## Films with (110) faces that contain antimony: band gap, ionisation energy and electron affinity

For 8 films with (110) faces that contain antimony we give the band gap, ionisation energy and electron affinity. All values were computed with r2SCAN+rVV10 using VASP 6.6.1. The geometries used here come from relaxations with PBEsol.

| crystal | crystal structure | film | band gap (eV) | ionisation energy (eV) | electron affinity (eV) |
|---|---|---|---|---|---|
| AlSb(110) | zinc blende | 4.4 Å | 1.609 | 5.361 | 3.75 |
| In2SbAs(110) | – | 9 Å, Sb at the surface | 0.891 | 4.679 | 3.79 |
| InSb(110) | zinc blende | 11.5 Å | 0.787 | 4.729 | 3.94 |
| In5Sb2P3(110) | – | 10 Å, Sb at the surface | 0.463 | 4.447 | 3.98 |
| Ga5Sb2As3(110) | – | 10 Å, Sb at the surface | 0.532 | 4.657 | 4.12 |
| Al3Sb2P(110) | – | 13 Å, P at the surface | 0.837 | 5.139 | 4.30 |
| Sb4Te3Se3(110) | P-1 | 14.0 Å | 0.483 | 4.987 | 4.50 |
| ZnSnSb2(110) | I-42d | 8.9 Å | 0.163 | 4.698 | 4.54 |

- The largest band gap belongs to AlSb(110) (1.609 eV) and the smallest to ZnSnSb2(110) (0.163 eV).
- Crystals with a larger electron affinity mostly have a smaller band gap.
- The tendency does not hold for Al3Sb2P(110) and In5Sb2P3(110). Although Al3Sb2P(110) has the larger electron affinity of the two (4.30 eV, 3.98 eV), its band gap of 0.837 eV is larger than the 0.463 eV of In5Sb2P3(110).